## Gap between filled and empty levels, distance to the site's neighbours and change in volume per atom of point defects in crystals that contain titanium

I calculated gap between filled and empty levels, distance to the site's neighbours and change in volume per atom for 6 point defects in crystals that contain titanium with PBE, using GPAW 26.7.0. The results are collected in the table below.

| crystal | crystal structure | defect | gap between filled and empty levels (eV) | mean distance to neighbours (Å) | change in volume (%) |
|---|---|---|---|---|---|
| TiSiO4 | I-4 | Al-doped, cell of 24 atoms | 0.0 | 1.7669 | 2.8 |
| BaTiO3 | Amm2 | 25% Ni | 0.5 | 1.9183 | -2.5 |
| BaSrTi2O6 | Amm2 | 16.7% N | 0.0 | 1.9996 | 1.1 |
| ZrTiO4 | I-4m2 | Nb-doped, cell of 30 atoms | 0.0 | 2.0054 | 1.4 |
| HfTi2Si3C6 | P31m | 5.56% B | 0.3 | 2.0806 | 0.8 |
| TiSnPb2O6 | P4mm | Ba-doped, cell of 40 atoms | 1.1 | 2.7991 | 0.7 |

On the whole, a larger gap between filled and empty levels goes with a smaller change in volume per atom in this table. An exception is Ba-doped TiSnPb2O6: its gap between filled and empty levels (1.1 eV) is larger than that of BaTiO3 with 25% Ni (0.5 eV), yet its change in volume per atom (0.7 %) is larger than that of BaTiO3 with 25% Ni (-2.5 %).